# Crystals that contain molybdenum: mean nearest-neighbour distance, elastic constant C13, transverse speed of sound and elastic constant C12

Listed: mean nearest-neighbour distance, elastic constant C13, transverse speed of sound and elastic constant C12 of 9 crystals that contain molybdenum, computed with PET-OMat-S in UPET.

```
crystal   structure  mean nearest-neighbour distance (Å)  C13 (GPa)  transverse speed of sound (km/s)  C12 (GPa)
CrMoO6       P4/mmm                                 1.88      10.54                              4.73        100
ReMoO6         P4mm                                 1.84     103.09                              3.92        210
VAlMo          I4mm                                 2.64     122.31                              3.20        142
HfMoC          P3m1                                 2.18     124.44                              2.72        106
ZrMoSiC         R3m                                 2.30     135.77                              2.14        124
TiTaMo         P3m1                                 2.73     136.91                              2.15        156
NbW2Mo         P4mm                                 2.77     164.98                              2.70        170
TaMoC2       P4/mmm                                 2.21     168.61                              3.75        264
TaNbMoC2        R3m                                 2.16     188.00                              3.44        146
```

A larger mean nearest-neighbour distance mostly goes with a lower transverse speed of sound here. Against this trend, the transverse speed of sound of NbW2Mo (2.70 km/s) is higher than that of ZrMoSiC (2.14 km/s), even though the mean nearest-neighbour distance of NbW2Mo (2.77 Å) is larger than that of ZrMoSiC (2.30 Å). The mean nearest-neighbour distance ranges from 1.84 Å for ReMoO6 to 2.77 Å for NbW2Mo.